Table of Fermi velocity and maximum zone-centre phonon frequency without LO shift for crystals of two elements

The table lists the Fermi velocity and maximum zone-centre phonon frequency without LO shift of 8 crystals of two elements, calculated with PBEsol+D3(BJ) in GPAW 26.7.0.

| crystal | structure | mean Fermi velocity (×10⁵ m/s) | max. phonon at Γ, no LO shift (cm⁻¹) |
|---|---|---|---|
| MgB2 | P6/mmm | 8.54 | 706.6 |
| LiZn | Fd-3m | 10.44 | 449.2 |
| LiAl3 | Cu3Au type | 11.57 | 394.3 |
| LiAl | Fd-3m | 5.27 | 394.0 |
| LiGa | Fd-3m | 4.97 | 391.5 |
| LiCd | Fd-3m | 10.77 | 367.5 |
| Al2Cu | antifluorite | 11.51 | 305.4 |
| SrGa2 | P6/mmm | 5.28 | 237.9 |

In this table the maximum zone-centre phonon frequency without LO shift and the Fermi velocity show no clear relation.